For 13 crystals with the zinc-blende structure, the density and volume per atom were computed with LDA. The program used was GPAW 26.7.0. The table summarises the results. Unlike the other columns, the mean atomic mass does not come from the calculations but from the formula of each crystal.

```
crystal  density (g/cm³)  volume per atom (Å³)  mean atomic mass (u)
HgSe                8.27                  28.1                   140
GaSb                5.75                  27.6                    96
CdSe                5.91                  26.9                    96
CuI                 6.18                  25.6                    95
SmS                 4.86                  31.2                    91
InP                 4.92                  24.6                    73
CdS                 5.05                  23.8                    72
ZnSe                5.60                  21.4                    72
ZrC                 5.49                  15.6                    52
ZnS                 4.40                  18.4                    49
CuO                 6.17                  10.7                    40
BeS                 2.46                  13.9                    21
BN                  3.61                   5.7                    12
```

There is a general tendency for the mean atomic mass to be higher where the volume per atom is larger. The trend does not hold for SmS and CdSe. Although the volume per atom of SmS is larger (31.2 Å³ compared with 26.9 Å³), its mean atomic mass of 91 u is lower than the 96 u of CdSe.